## Formation energy and maximum atomic spin moment of crystals that contain platinum

In this section we look at 15 crystals that contain platinum, whose formation energy and maximum atomic spin moment were calculated with PBE in VASP and are given in the table below. Unlike the other columns, the mean atomic mass is not calculated but simply read off from the formula.

| crystal | structure | formation energy (eV/atom) | mean atomic mass (u) | max. spin moment of an atom (μB) |
|---|---|---|---|---|
| Fe3Ni3Pt2 | P-4m2 | -0.149 | 91.7 | 2.9 |
| FeCoNiPt | P4/mmm | -0.109 | 92.1 | 2.9 |
| Fe2Co3Ni2Pt | R3m | 0.036 | 75.1 | 2.7 |
| Ni3Pt | Pmmm | -0.044 | 92.8 | 0.7 |
| Mn2Co3Pt2 | I4/mmm | -0.023 | 96.7 | 1.7 |
| FeNi6Pt | P4/mmm | -0.072 | 75.4 | 2.9 |
| FeCo3Ni3Pt | P4mm | -0.048 | 75.5 | 2.8 |
| Fe4CoNi2Pt | P4/mmm | 0.004 | 74.3 | 2.8 |
| Y4Cr6Pt7 | R-3m | -0.442 | 119.6 | 3.2 |
| Zn4Co2Pt6Si3 | Cmcm | -0.380 | 108.9 | 1.5 |
| FePt9 | P-6m2 | -0.008 | 181.2 | 3.0 |
| PtRuO4 | Cmmm | -0.776 | 60.0 | 0.3 |
| Fe2Co3Pt3 | R3m | 0.011 | 109.2 | 2.8 |
| Mn3NiPdPt | Pmm2 | -0.180 | 87.5 | 3.9 |
| MnFeNi5Pt | Pmm2 | -0.147 | 74.9 | 3.5 |

In the table, Fe2Co3Ni2Pt has the highest formation energy and PtRuO4 the lowest, with values of 0.036 eV/atom and -0.776 eV/atom respectively. In this table, the formation energy and the maximum atomic spin moment show no clear relation to each other. Among the crystals, 9 contain iron. Their formation energy averages -0.054 eV/atom, and that of the others averages -0.307 eV/atom.

Calculations of this type leave open whether all the crystals listed can be made, and some of them have so far existed only on paper.